Here we look at 15 crystals that contain manganese. For each one the table gives longitudinal speed of sound, density, Young's modulus and Debye temperature, calculated with PET-OMat-S using UPET.

<table>
<tr><th>crystal</th><th>longitudinal speed of sound (km/s)</th><th>density (g/cm³)</th><th>Young's modulus (GPa)</th><th>elastic Debye temperature (K)</th></tr>
<tr><td>MnF2 (P4_2/mnm)</td><td>5.67</td><td>3.726</td><td>77</td><td>388.0</td></tr>
<tr><td>MnInNiCu (P4/mmm)</td><td>4.29</td><td>8.492</td><td>79</td><td>254.0</td></tr>
<tr><td>MnAlInCo (Imma)</td><td>4.82</td><td>7.368</td><td>123</td><td>345.0</td></tr>
<tr><td>Nb3V3Mn2 (R3m)</td><td>5.71</td><td>7.747</td><td>124</td><td>330.7</td></tr>
<tr><td>TaMnO4 (C2/m)</td><td>5.98</td><td>6.241</td><td>152</td><td>427.4</td></tr>
<tr><td>MnCoRhGe (F-43m)</td><td>5.39</td><td>9.223</td><td>175</td><td>378.6</td></tr>
<tr><td>MnFeNi2 (Imm2)</td><td>4.62</td><td>8.586</td><td>183</td><td>476.4</td></tr>
<tr><td>TiMnSi2 (P2_1)</td><td>6.88</td><td>4.938</td><td>184</td><td>533.1</td></tr>
<tr><td>MnFePdPt (Pmm2)</td><td>4.60</td><td>11.873</td><td>184</td><td>333.1</td></tr>
<tr><td>MnCo2Ni4Ru (Pmm2)</td><td>5.56</td><td>9.184</td><td>215</td><td>443.5</td></tr>
<tr><td>MnAlCo2 (Pm-3m)</td><td>6.59</td><td>7.171</td><td>242</td><td>531.9</td></tr>
<tr><td>MnCoNi2B2 (Cm)</td><td>6.62</td><td>7.807</td><td>244</td><td>553.4</td></tr>
<tr><td>MnCrFe8Si2B4 (I4/m)</td><td>7.08</td><td>6.940</td><td>290</td><td>633.0</td></tr>
<tr><td>MnCoB2 (I-4m2)</td><td>8.21</td><td>7.007</td><td>370</td><td>751.3</td></tr>
<tr><td>MnFeB8 (C2/m)</td><td>11.12</td><td>4.486</td><td>512</td><td>1176.0</td></tr>
</table>

Most crystals with a higher density have a lower longitudinal speed of sound. This is a tendency, not a strict rule. MnCoB2 and MnF2 go against this tendency. MnCoB2 has the higher density of the two (7.007 g/cm³ and 3.726 g/cm³), but its longitudinal speed of sound of 8.21 km/s is higher than that of MnF2, which is 5.67 km/s. MnCoRhGe and MnInNiCu also go against the tendency. With 9.223 g/cm³, the density of MnCoRhGe is higher than the 8.492 g/cm³ of MnInNiCu. Its longitudinal speed of sound, however, is higher, at 5.39 km/s compared with 4.29 km/s. MnFePdPt has the highest density in the table, 11.873 g/cm³. At the other end, MnF2 has the lowest density, 3.726 g/cm³.